### Tantalum vacancies: calculated outward shift of the neighbours and maximum shift of a host atom

We computed the outward shift of the neighbours and maximum shift of a host atom of 10 tantalum vacancies with PBEsol in VASP. The values are listed below.

```
crystal     crystal structure                                      defect  mean outward shift of neighbours (Å)  max. shift of a host atom (Å)
LuTaO4                   P2/c                Ta vacancy, cell of 23 atoms                                 0.191                            0.3
TaTeF2                 P4/mmm                Ta vacancy, cell of 31 atoms                                 0.132                            0.5
TaNbO5                     Pm                Ta vacancy, cell of 27 atoms                                 0.121                            0.6
BaLi2Ta2O7             I4/mmm                Ta vacancy, cell of 23 atoms                                 0.091                            0.2
Ta4NbN5                 P-6m2  Ta vacancy (site 2 of 2), cell of 39 atoms                                 0.072                            0.2
TaNbC2                   R-3m                Ta vacancy, cell of 27 atoms                                 0.044                            0.1
TaN                     P-62m  Ta vacancy (3-fold site), cell of 35 atoms                                 0.029                            0.0
TiTaRu2                P4/mmm                Ta vacancy, cell of 31 atoms                                −0.052                            0.1
TaWMoP3                  P3m1                Ta vacancy, cell of 23 atoms                                −0.057                            0.1
TaNbRu6                P4/mmm                Ta vacancy, cell of 31 atoms                                −0.082                            0.1
```

Looking down the table, one sees that the maximum shift of a host atom mostly follows the outward shift of the neighbours: crystals with a larger outward shift of the neighbours usually have a larger maximum shift of a host atom. The trend does not hold for the Ta vacancy in TaN and the Ta vacancy in TaNbRu6. Although the Ta vacancy in TaN has the larger outward shift of the neighbours of the two (0.029 Å against −0.082 Å), its maximum shift of a host atom is smaller than that of the Ta vacancy in TaNbRu6 (0.0 Å against 0.1 Å). The 3 crystals that contain oxygen have a mean outward shift of the neighbours of 0.134 Å, compared with 0.012 Å for the remaining crystals.